Collected below are the formation energy, density and mean nearest-neighbour distance of 9 crystals that contain potassium, obtained from PBE calculations carried out with CP2K. The column for mean atomic mass stands apart from the others, being derived from the formula rather than calculated.

```
crystal,structure,formation energy (eV/atom),mean atomic mass (u),density (g/cm³),mean nearest-neighbour distance (Å)
K2Ba3Sr3,R3m,0.1018,94.1,2.493,4.302
K2AuBi,Cmcm,-0.4205,121.0,5.344,3.166
K2WBr6,Fm-3m,-1.1005,82.4,4.195,2.802
K6NbVSe8,R3,-1.0942,63.1,3.144,2.739
CsK3Ta2Cl12,P-4m2,-1.7110,57.6,3.196,2.676
KNbSe3,R3m,-0.7993,73.8,4.296,2.658
K2Sn2O3,R-3m,-1.3429,51.9,3.753,2.368
KLaZr2O6,Amm2,-3.1840,45.6,5.235,2.199
K2ZrAlBO6,R3m,-2.5586,27.6,3.121,1.830
```

A higher mean atomic mass generally goes along with a higher formation energy in this table. A comparison of K2AuBi with K2Ba3Sr3 runs the other way. With 121.0 u against 94.1 u, the mean atomic mass of K2AuBi is higher, while its formation energy, −0.4205 eV/atom against 0.1018 eV/atom, is lower. The 3 crystals that contain oxygen have a mean formation energy of −2.3618 eV/atom, compared with −0.8373 eV/atom for the rest. Volumes from PBE tend to be slightly larger than measured ones, which makes the densities slightly too low. Not all of these crystals need exist outside of calculation. Results of this kind leave open whether they can be made.